# Computed net spin moment per atom, work function, mean nearest-neighbour distance and density of states near the Fermi level for films with (001) faces

The table below lists 6 films with (001) faces with their net spin moment per atom, work function, mean nearest-neighbour distance and density of states near the Fermi level, all calculated with PBEsol in VASP.

| crystal | crystal structure | film | net moment per atom (μB) | work function (eV) | mean nearest-neighbour distance (Å) | DOS within 0.2 eV of the Fermi level (states/eV per atom) |
|---|---|---|---|---|---|---|
| FeB(001) | Cmcm | 8.9 Å | 0.65 | 5.12 | 1.94 | 0.79 |
| Ce2PTe(001) | – | 12 Å, P at the surface | 0.50 | 3.02 | 2.93 | 3.63 |
| CoCu(001) | – | 7 Å, Co at the surface | 0.92 | 4.94 | 2.48 | 1.21 |
| Fe3Co2(001) | I4/mmm | 7.0 Å | 2.45 | 4.09 | 2.40 | 1.30 |
| CrO2(001) | – | 7 Å, O at the surface | 0.67 | 5.96 | 1.78 | 0.17 |
| MnFeNi2(001) | – | 8 Å, Mn at the surface | 1.90 | 4.08 | 2.41 | 0.88 |

The mean nearest-neighbour distance ranges from 1.78 Å for CrO2(001) up to 2.93 Å for Ce2PTe(001). The work function and the mean nearest-neighbour distance tend to move in opposite directions in this table. Compare CoCu(001) with Fe3Co2(001): at 4.94 eV against 4.09 eV, the work function of CoCu(001) is larger, while its mean nearest-neighbour distance of 2.48 Å is larger than the 2.40 Å of Fe3Co2(001).